Crystals that contain platinum: calculated mean nearest-neighbour distance and density

Below we give the mean nearest-neighbour distance and density for 8 crystals that contain platinum, as calculated with SCAN in VASP. We derive the mean atomic mass from each formula, independently of the calculations.

```
crystal      structure  mean nearest-neighbour distance (Å)  density (g/cm³)  mean atomic mass (u)
PtRu            P4/nmm                               2.6385             17.5                148.07
ScPt3B           Pm-3m                               2.2682             14.5                128.20
ZrPtGe    half-Heusler                               2.6520             10.4                119.64
PdPtSiGe            Pm                               2.4267             10.9                100.55
La2PtO4         I4/mmm                               2.2229              8.6                 76.70
CoPtO2            R-3m                               1.9163             11.7                 71.50
K2PtF6           P-3m1                               2.1272              5.0                 43.03
Na2PtF6          P-3m1                               2.0620              5.5                 39.45
```

The mean nearest-neighbour distance ranges from 1.9163 Å for CoPtO2 to 2.6520 Å for ZrPtGe. A higher mean atomic mass mostly goes with a larger mean nearest-neighbour distance in this set. PtRu and ZrPtGe illustrate a departure: the mean atomic mass is 148.07 u for PtRu and 119.64 u for ZrPtGe, but the mean nearest-neighbour distance of PtRu (2.6385 Å) is smaller than that of ZrPtGe (2.6520 Å).